This table gathers calculated electron affinity, minimum direct gap and ionisation energy for 11 films that contain silicon. The calculations were done in VASP with PBEsol. Before these calculations, the structures were relaxed with a different method, PBE.

| crystal | crystal structure | film | electron affinity (eV) | minimum direct gap (eV) | ionisation energy (eV) |
|---|---|---|---|---|---|
| HfSiO4(110) | I4_1/amd | 9.4 Å | 3.619 | 4.304 | 7.92 |
| SiO2(0001) | P3_221 | 7.3 Å | 5.098 | 3.414 | 8.47 |
| SiGeO4(010) | Cc | 13.3 Å | 4.907 | 2.657 | 7.50 |
| TiSiO4(100) | Pmn2_1 | 8.5 Å | 4.117 | 2.145 | 6.26 |
| SiGeN2O(010) | Cc | 5.7 Å | 4.463 | 2.003 | 6.40 |
| SnSiO4(110) | I4_1/amd | 11.6 Å | 6.234 | 1.700 | 7.93 |
| SiC(11-20) | P-6m2 | 9.3 Å | 4.373 | 0.986 | 5.05 |
| Si3Ge(001) | P2/m | 6.8 Å, H-capped | 3.639 | 0.983 | 4.61 |
| SiGeSn2(11-20) | P3m1 | 8.6 Å, H-capped | 3.707 | 0.916 | 4.57 |
| ZnSiAsP(11-20) | R3m | 3.9 Å | 4.423 | 0.612 | 4.90 |
| TaIrSi2(100) | Pmn2_1 | 4.1 Å | 4.657 | 0.298 | 4.84 |

The minimum direct gap spans from 0.298 eV for TaIrSi2(100) to 4.304 eV for HfSiO4(110). On the whole, the minimum direct gap goes up with the ionisation energy: where the ionisation energy is higher, the minimum direct gap tends to be larger too. SnSiO4(110) and SiGeO4(010) go against this. Although SnSiO4(110) has the higher ionisation energy of the two, 7.93 eV against 7.50 eV, its minimum direct gap is smaller, 1.700 eV against 2.657 eV. The mean minimum direct gap is 2.704 eV for the 6 crystals that contain oxygen and 0.759 eV for those that do not.